Calculated distance to the site's neighbours and density of states near the Fermi level of point defects in crystals that contain titanium

The following values are calculated, not measured: distance to the site's neighbours and density of states near the Fermi level for 9 point defects in crystals that contain titanium, obtained with PBEsol in the unnamed plane-wave code.

<table>
<tr><th>crystal</th><th>crystal structure</th><th>defect</th><th>mean distance to neighbours (Å)</th><th>DOS within 0.4 eV of the Fermi level (states/eV per atom)</th></tr>
<tr><td>Li5TiAs2N</td><td>P4/mmm</td><td>V-doped, cell of 36 atoms</td><td>1.93</td><td>0.2</td></tr>
<tr><td>Ti2N</td><td>I4_1/amd</td><td>5% V</td><td>2.00</td><td>0.5</td></tr>
<tr><td>TiVMo2N4</td><td>P-3m1</td><td>25% O</td><td>2.19</td><td>0.5</td></tr>
<tr><td>ZrHf2Ti2N5</td><td>C2/m</td><td>Nb-doped, cell of 30 atoms</td><td>2.25</td><td>0.4</td></tr>
<tr><td>Ti2CN</td><td>Pmmn</td><td>S-doped, cell of 32 atoms</td><td>2.30</td><td>0.3</td></tr>
<tr><td>Zr2HfTi3N6</td><td>Cm</td><td>16.7% S</td><td>2.46</td><td>0.4</td></tr>
<tr><td>TiAlCo2</td><td>Heusler</td><td>Ni-doped, cell of 32 atoms</td><td>2.50</td><td>0.6</td></tr>
<tr><td>TiPt3</td><td>P6_3/mmc</td><td>2.78% Au</td><td>2.78</td><td>0.6</td></tr>
<tr><td>Ti</td><td>hcp</td><td>Rh-doped, cell of 36 atoms</td><td>2.84</td><td>1.3</td></tr>
</table>

V-doped Li5TiAs2N shows the smallest distance to the site's neighbours (1.93 Å), and Rh-doped Ti the largest (2.84 Å). The distance to the site's neighbours and the density of states near the Fermi level broadly rise together. Crystals with a larger distance to the site's neighbours mostly also have a higher density of states near the Fermi level.

Compare S-doped Ti2CN with Ti2N with 5% V. The distance to the site's neighbours is 2.30 Å for S-doped Ti2CN and 2.00 Å for Ti2N with 5% V, so it is larger for S-doped Ti2CN, yet the density of states near the Fermi level of S-doped Ti2CN, 0.3 states/eV per atom, is lower than the 0.5 states/eV per atom of Ti2N with 5% V. Of the crystals listed, 6 contain nitrogen. Their mean distance to the site's neighbours is 2.19 Å, while the others have a mean of 2.71 Å.